**Calculated minimum direct gap and density of crystals that contain rubidium**

For 10 crystals that contain rubidium, we calculated the minimum direct gap and density with SCAN, using VASP, and collect the results in the following table.

| crystal | minimum direct gap (eV) | density (g/cm³) |
|---|---|---|
| Rb2TeI6 (Fm-3m) | 1.788 | 4.39 |
| Rb2TeBr6 (Fm-3m) | 2.329 | 4.09 |
| Rb2O (antifluorite) | 2.447 | 4.07 |
| Rb2TiCl6 (Fm-3m) | 2.468 | 2.92 |
| Rb2PtF6 (P-3m1) | 3.311 | 5.57 |
| Cs3RbI4 (Im-3m) | 4.139 | 4.35 |
| Rb3ScCl6 (Fm-3m) | 4.679 | 2.54 |
| Cs3RbBr4 (Im-3m) | 4.919 | 4.30 |
| Cs3RbCl4 (Im-3m) | 5.728 | 3.83 |
| Cs3RbF4 (Im-3m) | 6.931 | 5.12 |

The density ranges from 2.54 g/cm³ for Rb3ScCl6 to 5.57 g/cm³ for Rb2PtF6. In this table, the density and the minimum direct gap show no clear relation to each other. If the table is split into the 3 crystals that contain chlorine and the others, the mean density is 3.10 g/cm³ for the first group and 4.56 g/cm³ for the second. Rb2TeI6 and Cs3RbI4 have nearly the same density (4.39 g/cm³ and 4.35 g/cm³), but their minimum direct gap differs clearly: 1.788 eV for Rb2TeI6 and 4.139 eV for Cs3RbI4.